Calculated formation energy and band gap of crystals of space group P2 that contain oxygen

For 13 crystals of space group P2 that contain oxygen I calculated the formation energy and band gap with PBEsol, running the calculations in Quantum ESPRESSO 7.5. The table lists the results. Unlike the other columns, the mean atomic mass needs no calculation beyond the formula. Keep in mind that PBEsol band gaps tend to be smaller than the measured gaps.

```
crystal,formation energy (eV/atom),mean atomic mass (u),band gap (eV)
ZrSiGePbO8,-2.0925,43.93,1.623
ZrHfTiMoO8,-2.9432,45.13,0.000
LaYTaNbO8,-3.2821,52.47,3.527
MnCoW2O8,-1.8414,50.80,0.000
NbSiO4,-2.4924,30.83,0.000
HfV2MoO8,-2.5123,42.03,0.000
TiSiCO6,-2.2634,20.44,3.778
InAgW2O8,-1.8109,59.86,1.329
LiInW2O8,-2.1325,51.45,3.057
TaNbAl2O8,-2.9597,37.98,3.362
ZrHfNbMoO8,-2.8117,48.88,0.000
HfNbV2O8,-2.7512,41.77,0.000
SiGeO4,-2.2588,27.45,4.072
```

I could not find a clear link between the mean atomic mass and the band gap in these data. The mean atomic mass hardly differs between MnCoW2O8 and LiInW2O8, at 50.80 u and 51.45 u, yet the band gap is 0.000 eV for MnCoW2O8 and 3.057 eV for LiInW2O8. The mean band gap comes to 0.000 eV over the 4 crystals that contain hafnium, and to 2.305 eV over all others.